### Table of band gaps for crystals that contain carbon

For 19 crystals that contain carbon, we calculated the band gaps with mBJ in VASP, and the results are listed in the table. Keep in mind that the structures were not relaxed with the same method: the relaxation was done with r2SCAN. Unlike the other columns, the mean atomic mass needs no calculation, since the formula alone fixes it.

| crystal | structure | band gap (eV) | mean atomic mass (u) |
|---|---|---|---|
| ZrSi5Ge2C4 | R3 | 0.98 | 35 |
| Si22SnC | P1 | 1.03 | 31 |
| Si11C | C2 | 1.03 | 27 |
| Lu2H2C | I-4m2 | 1.39 | 73 |
| Sc2H2C | I-4m2 | 1.40 | 21 |
| ZnCS3 | R-3c | 1.42 | 35 |
| Si4SnC5 | I-4m2 | 1.91 | 29 |
| Si2GeC5 | Cm | 2.04 | 24 |
| Si3Ge5Sn2C10 | C2 | 2.07 | 40 |
| Ag2CO3 | P6_3/mmc | 2.70 | 46 |
| YScC3N6 | Cm | 3.07 | 23 |
| TiC3O8 | C2 | 3.57 | 18 |
| NiCO3 | R-3c | 5.28 | 24 |
| CaCdC2O6 | P2_1/c | 6.61 | 27 |
| SiCO4 | I4_1md | 6.67 | 17 |
| CaCO3 | Pnma | 6.69 | 20 |
| Na2H3CO4F | P2_1/m | 8.53 | 13 |
| Si2CO6 | C2 | 8.76 | 18 |
| Si3CO8 | P1 | 9.16 | 19 |

As a rule, the crystals with a higher mean atomic mass have a smaller band gap, though the rule is not strict. Ag2CO3 and Si11C run against this: Ag2CO3 has the higher mean atomic mass (46 u against 27 u), yet its band gap is larger (2.70 eV against 1.03 eV).

Another pair that goes against the trend is CaCdC2O6 and Sc2H2C. The mean atomic mass of CaCdC2O6 is higher, 27 u versus 21 u, but its band gap of 6.61 eV is larger than the 1.40 eV of Sc2H2C. Among the crystals that contain oxygen, of which there are 9, the band gap averages 6.44 eV. The rest of the table averages 1.63 eV. The band gap runs from 0.98 eV for ZrSi5Ge2C4 up to 9.16 eV for Si3CO8.